# Crystals of space group I-42m that contain oxygen: band gaps

For 6 crystals of space group I-42m that contain oxygen, the band gaps were calculated with PBE, using CP2K, and the results are collected in the following table. Prior to these calculations, all structures were relaxed with PBEsol. Of the quantities listed, only the mean atomic mass is independent of the calculations, since it is fixed by the formula.

| crystal | mean atomic mass (u) | band gap (eV) |
|---|---|---|
| Zr2HfTaO8 | 55.8 | 0.00 |
| LaTiAl2O6 | 33.7 | 0.00 |
| SrTi2PbO6 | 48.7 | 1.77 |
| SrZr2PbO6 | 57.3 | 3.39 |
| SrHf2PbO6 | 74.8 | 3.51 |
| NaLaHf2O6 | 61.5 | 4.13 |

The series SrTi2PbO6 1.77 eV, SrZr2PbO6 3.39 eV, SrHf2PbO6 3.51 eV, in which one element descends its group, shows a band gap that increases throughout. The table shows a broad tendency for the band gap to follow the mean atomic mass: where the mean atomic mass is higher, the band gap is usually larger too.

Zr2HfTaO8 departs from this trend. Its mean atomic mass is higher than that of SrTi2PbO6 (55.8 u against 48.7 u), yet its band gap is smaller (0.00 eV against 1.77 eV). The 3 crystals that contain lead have a mean band gap of 2.89 eV, compared with 1.38 eV for the remainder.